# Calculated lattice parameter b and lattice parameter a of crystals of space group Pnnm that contain boron

We calculated the lattice parameter b and lattice parameter a of 10 crystals of space group Pnnm that contain boron with MACE-MPA-0, using MACE 0.3.16, and the results are collected in the following table.

| crystal | b (Å) | a (Å) |
|---|---|---|
| Mg3B2Se6 | 7.2649 | 5.979 |
| MgGe2B2 | 7.4964 | 5.815 |
| Mg3B2S6 | 6.8010 | 5.655 |
| MgSi2B2 | 7.2370 | 5.617 |
| RuB4 | 5.6292 | 4.833 |
| CrB4 | 5.4634 | 4.753 |
| FeB4 | 5.2891 | 4.627 |
| MgB2C2 | 7.1443 | 4.622 |
| Mg3B2O6 | 5.4333 | 4.571 |
| MgBe2B2O6 | 5.1798 | 4.433 |

The lattice parameter a ranges from 4.433 Å for MgBe2B2O6 to 5.979 Å for Mg3B2Se6. Crystals with a larger lattice parameter a tend to have a larger lattice parameter b as well. One departure from the trend involves RuB4 and MgB2C2: RuB4 has the larger lattice parameter a of the two (4.833 Å versus 4.622 Å) but the smaller lattice parameter b (5.6292 Å versus 7.1443 Å). Comparable values of the lattice parameter a (4.627 Å for FeB4, 4.622 Å for MgB2C2) are accompanied by distinctly different values of the lattice parameter b (5.2891 Å and 7.1443 Å).